Here we look at 8 point defects in crystals that contain sulfur. For each one, the maximum gap near the Fermi level and distance to the site's neighbours were computed with PBEsol, using VASP, and the results are collected in the table.

| crystal | crystal structure | defect | max. gap near the Fermi level (eV) | mean distance to neighbours (Å) |
|---|---|---|---|---|
| VTl3S4 | I-43m | Se-doped, cell of 32 atoms | 1.75 | 2.2929 |
| Mg5SeS4 | I-4m2 | 25% P | 1.53 | 2.5939 |
| Sn3Se2S4 | – | Cl-doped, sheet, cell of 27 atoms | 0.97 | 2.7708 |
| ZnCdSeS | Pmm2 | N-doped, cell of 32 atoms | 0.79 | 2.0550 |
| ZnCd3Se2S2 | Pmm2 | 12.5% As | 0.60 | 2.5596 |
| ZrHf4S10 | – | 10% As, sheet | 0.56 | 2.6775 |
| MgPb2SeS2 | P-3m1 | 12.5% As, +3% biaxial strain in the (0001) plane | 0.41 | 2.8760 |
| ZrSeS | – | Sb-doped, sheet, cell of 36 atoms | 0.22 | 2.8926 |

A crystal with a larger maximum gap near the Fermi level will, more often than not, have a smaller distance to the site's neighbours. Not every pair follows this rule. Mg5SeS4 with 25% P has a larger maximum gap near the Fermi level than N-doped ZnCdSeS (1.53 eV against 0.79 eV), yet its distance to the site's neighbours is larger: 2.5939 Å against 2.0550 Å. For distance to the site's neighbours, the table runs from 2.0550 Å for N-doped ZnCdSeS up to 2.8926 Å for Sb-doped ZrSeS.